Calculated surface energy and mean nearest-neighbour distance for films that contain tin

For 12 films that contain tin, surface energy and mean nearest-neighbour distance were calculated with SevenNet-l3i5 in SevenNet and are given in the table.

| crystal | crystal structure | film | surface energy (J/m²) | mean nearest-neighbour distance (Å) |
|---|---|---|---|---|
| Si5SnC6(10-10) | P31m | 14.3 Å | 2.395 | 1.8777 |
| TiCo2Sn(110) | Heusler | 8.6 Å | 1.297 | 2.5330 |
| Ni3Sn(0001) | P6_3/mmc | 10.6 Å | 1.287 | 2.5474 |
| SnSiO4(010) | Cmmm | 13.0 Å | 1.131 | 1.8615 |
| Sr2HfSnO6(100) | I4/m | 11.4 Å | 1.114 | 2.1396 |
| SrSnO3(001) | Pnma | 5.8 Å | 0.974 | 2.0945 |
| ScAuSn(110) | half-Heusler | 16.1 Å | 0.790 | 2.7864 |
| SnO2(001) | Fd-3m | 4.5 Å | 0.781 | 2.0686 |
| ZnSnO3(001) | C2/m | 22.6 Å | 0.781 | 1.9971 |
| CuSnO2(100) | P4/nmm | 3.8 Å | 0.415 | 2.0155 |
| CdSnAs2(110) | I-42d | 4.3 Å | 0.356 | 2.6002 |
| SnS2(110) | Fd-3m | 5.3 Å | 0.267 | 2.4974 |

Sorting by mean nearest-neighbour distance gave no clear order in surface energy. The mean nearest-neighbour distance was almost equal for TiCo2Sn(110) and SnS2(110), at 2.5330 Å and 2.4974 Å, while the surface energy differed clearly, at 1.297 J/m² and 0.267 J/m².